In this exercise we work with 6 crystals of space group P4/mmm, whose formation energy, density, effective electron mass and volume per atom were computed at the PBE level in Quantum ESPRESSO.

| crystal | formation energy (eV/atom) | density (g/cm³) | electron mass (mₑ) | volume per atom (Å³) |
|---|---|---|---|---|
| TaInGe2O6 | -1.43 | 6.6 | 0.28 | 13.5 |
| ZrGe2SnO6 | -1.49 | 5.5 | 0.31 | 13.7 |
| SrPbO2 | -1.87 | 7.6 | 0.12 | 17.8 |
| BaSrF4 | -3.89 | 4.5 | 0.54 | 18.6 |
| CsRbF2 | -2.67 | 4.1 | 0.46 | 26.2 |
| CsPbBr2Cl | -1.46 | 4.3 | 0.23 | 41.4 |

The volume per atom ranges from 13.5 Å³ for TaInGe2O6 up to 41.4 Å³ for CsPbBr2Cl. Next, set volume per atom against density. On the whole, the crystals with a larger volume per atom are those with a lower density.

Compare SrPbO2 with TaInGe2O6. With 17.8 Å³ against 13.5 Å³, SrPbO2 has the larger volume per atom, and still its density is higher: 7.6 g/cm³ against 6.6 g/cm³. Since density is mean atomic mass over volume per atom, the mass term decides here. The atoms of SrPbO2 average 82 u, those of TaInGe2O6 only 54 u, so SrPbO2 is the denser of the two despite its larger volume per atom. The 3 crystals that contain oxygen have a mean volume per atom of 15.0 Å³. The others average 28.7 Å³.